## Density of states near the Fermi level, density and mean nearest-neighbour distance computed for crystals that contain nitrogen

GPAW 26.7.0 was used to calculate the density of states near the Fermi level, density and mean nearest-neighbour distance of 9 crystals that contain nitrogen with PBE, and the results were entered in the table.

```
crystal	structure	DOS within 0.2 eV of the Fermi level (states/eV per atom)	density (g/cm³)	mean nearest-neighbour distance (Å)
HfCr2N3	I4/mmm	0.307	8.82	2.0648
Hf4Mo2BN	P-3m1	0.949	11.97	2.4657
HfTiTaN3	P3m1	0.392	11.58	2.1911
WN	P6_3/mmc	0.325	16.06	2.1761
VCr2N3	R32	0.717	6.59	2.0311
Hf2RuWN4	Pmmm	0.558	13.19	2.2153
Al3PN2	P3m1	0.110	2.86	1.9829
HfNbN2	P3m1	0.698	8.81	2.0567
TiWN2	P-6m2	0.211	10.75	2.1577
```

No crystal in the table exceeded WN in density, which came to 16.06 g/cm³, and none fell below Al3PN2, at 2.86 g/cm³. Crystals with a larger mean nearest-neighbour distance tended to have a higher density as well. An exception was Hf4Mo2BN: its mean nearest-neighbour distance of 2.4657 Å was larger than the 2.1761 Å of WN, yet its density, 11.97 g/cm³, was lower than that of WN, 16.06 g/cm³. With a mean nearest-neighbour distance of 2.1761 Å, WN was close to TiWN2 (2.1577 Å), but its density of 16.06 g/cm³ differed clearly from the 10.75 g/cm³ of TiWN2. Taken separately, the 3 crystals that contain tungsten averaged 13.33 g/cm³ in density, while the others averaged 8.44 g/cm³. As is usual with PBE, the volumes were expected to come out slightly larger than measured, and the densities slightly too low.